### Crystals of space group P3m1 that contain iridium: volume per atom, Fermi velocity and basal-plane product of resistivity and mean free path

Calculations with PBE in VASP 6.6.1 give the volume per atom, Fermi velocity and basal-plane product of resistivity and mean free path for the 8 crystals of space group P3m1 that contain iridium in the table below. Note the difference in origin: the mean atomic mass follows from the formula, while the other values were calculated.

```
crystal   volume per atom (Å³)  mean Fermi velocity (×10⁵ m/s)  mean atomic mass (u)  basal-plane product of resistivity and mean free path (×10⁻¹⁶ Ω m²)
Co2AgIr                 13.690                             3.3                104.49                                                                  7.0
CuAgPtIr                15.016                             3.0                139.68                                                                  6.9
NiIrRu                  13.270                             3.6                117.33                                                                  4.3
CuAgIrRu                14.619                             4.5                116.18                                                                  6.0
AlPtIr                  14.711                             7.1                138.09                                                                  7.6
CoCuAgIr                14.029                             3.4                105.64                                                                  6.9
CuAgIrMo                15.191                             5.7                114.90                                                                  8.6
Co2NiIr                 12.131                             2.6                 92.19                                                                  6.0
```

Of all the crystals in the table, CuAgIrMo has the largest basal-plane product of resistivity and mean free path, 8.6 ×10⁻¹⁶ Ω m², and NiIrRu the smallest, 4.3 ×10⁻¹⁶ Ω m². On the whole, the basal-plane product of resistivity and mean free path is larger where the volume per atom is larger, although this is a tendency and not a strict rule. One exception: CuAgIrRu has a larger volume per atom than Co2AgIr (14.619 Å³ against 13.690 Å³), while its basal-plane product of resistivity and mean free path is smaller (6.0 ×10⁻¹⁶ Ω m² against 7.0 ×10⁻¹⁶ Ω m²). The mean basal-plane product of resistivity and mean free path is 7.1 ×10⁻¹⁶ Ω m² for the 5 crystals that contain silver and 6.0 ×10⁻¹⁶ Ω m² for all the others.